On the mean nearest-neighbour distance and work function of films with (10-10) faces

Using the unnamed code with PBEsol, we computed mean nearest-neighbour distance and work function for 9 films with (10-10) faces. The values follow.

| crystal | crystal structure | film | mean nearest-neighbour distance (Å) | work function (eV) |
|---|---|---|---|---|
| WB3(10-10) | R-3m | 4.5 Å | 1.7938 | 5.4 |
| Ge3Sn3F2(10-10) | – | 11 Å, H-capped, F at the surface | 2.2033 | 6.7 |
| CoS(10-10) | NiAs type | 11.4 Å | 2.2265 | 5.2 |
| MgGa3Ni4(10-10) | R-3m | 3.6 Å | 2.3625 | 4.0 |
| TiGaNi(10-10) | P-62m | 17.4 Å | 2.4571 | 4.3 |
| Os(10-10) | hcp | 7.1 Å | 2.6351 | 5.3 |
| LuS(10-10) | NiAs type | 18.8 Å | 2.6644 | 3.7 |
| RhPb(10-10) | – | 11 Å, Pb at the surface | 2.7284 | 4.2 |
| Ba2SrPt3Sb3(10-10) | R32 | 6.8 Å | 2.7817 | 3.2 |

The largest mean nearest-neighbour distance belongs to Ba2SrPt3Sb3(10-10) (2.7817 Å), the smallest to WB3(10-10) (1.7938 Å). A larger mean nearest-neighbour distance mostly goes with a smaller work function. This does not hold for Os(10-10) and MgGa3Ni4(10-10). Although Os(10-10) has the larger mean nearest-neighbour distance (2.6351 Å against 2.3625 Å), its work function of 5.3 eV is larger than the 4.0 eV of MgGa3Ni4(10-10). With almost equal mean nearest-neighbour distances of 2.2033 Å and 2.2265 Å, Ge3Sn3F2(10-10) and CoS(10-10) still differ clearly in work function: 6.7 eV against 5.2 eV.